## Mean nearest-neighbour distance and lattice parameter b of crystals of space group Ccce

This table holds calculated mean nearest-neighbour distance and lattice parameter b for 7 crystals of space group Ccce. The method is r2SCAN, and the program is VASP 6.6.1.

```
crystal  mean nearest-neighbour distance (Å)    b (Å)
AuSn4                                 2.8870  11.8891
NiSn4                                 2.7064  11.5309
PtSn4                                 2.8030  11.4665
Mg4Pd                                 2.6312  11.3590
AuGe4                                 2.6199  10.7574
AuSi4                                 2.4510  10.2959
PtGe4                                 2.5735  10.2660
```

Crystals with a larger mean nearest-neighbour distance mostly have a larger lattice parameter b too. PtSn4 and NiSn4 go against this. PtSn4 has the larger mean nearest-neighbour distance, 2.8030 Å to 2.7064 Å, while its lattice parameter b of 11.4665 Å is smaller than the 11.5309 Å of NiSn4. The mean nearest-neighbour distance ranges from 2.4510 Å for AuSi4 up to 2.8870 Å for AuSn4.